The 11 point defects in crystals that contain tellurium in the table below are compared by their substitution energy and maximum gap near the Fermi level. Every entry is a calculated value, obtained with r2SCAN+D3(BJ) as implemented in GPAW 26.7.0.

| crystal | crystal structure | defect | substitution energy (eV) | max. gap near the Fermi level (eV) |
|---|---|---|---|---|
| Sb2Te3 | R-3m | Cd-doped, cell of 35 atoms | -0.436 | 0.6 |
| InSbTe2Se | R3m | I-doped, cell of 35 atoms | -0.284 | 0.5 |
| CrSiTe3 | R-3 | Ge-doped, cell of 30 atoms | 0.138 | 0.6 |
| WMoTeS3 | P3m1 | Se-doped, cell of 24 atoms | 0.520 | 0.6 |
| ZnSnTe2 | R3m | Cu-doped, cell of 28 atoms | 0.938 | 0.4 |
| WTeSe | P6_3mc | P-doped, cell of 24 atoms | 1.085 | 0.4 |
| W3MoTe2Se6 | Pmm2 | I-doped, cell of 24 atoms | 1.097 | 0.7 |
| Mo2TeSeS2 | P3m1 | P-doped, cell of 24 atoms | 1.102 | 0.3 |
| GaIn3Te2Se2 | P3m1 | Sb-doped, cell of 32 atoms | 1.477 | 0.2 |
| W2TeSe2S | P3m1 | Br-doped, cell of 24 atoms | 1.498 | 0.3 |
| Sb2Te2Se | R-3m | Si-doped, cell of 35 atoms | 1.990 | 0.2 |

The table points to an inverse tendency: the substitution energy mostly declines as the maximum gap near the Fermi level grows. The tendency does not hold everywhere. For I-doped W3MoTe2Se6, the maximum gap near the Fermi level is 0.7 eV, above the 0.5 eV of I-doped InSbTe2Se, but the substitution energy of I-doped W3MoTe2Se6, 1.097 eV, is higher than that of I-doped InSbTe2Se, -0.284 eV. The spread in substitution energy is bounded by Cd-doped Sb2Te3, at -0.436 eV, and Si-doped Sb2Te2Se, at 1.990 eV.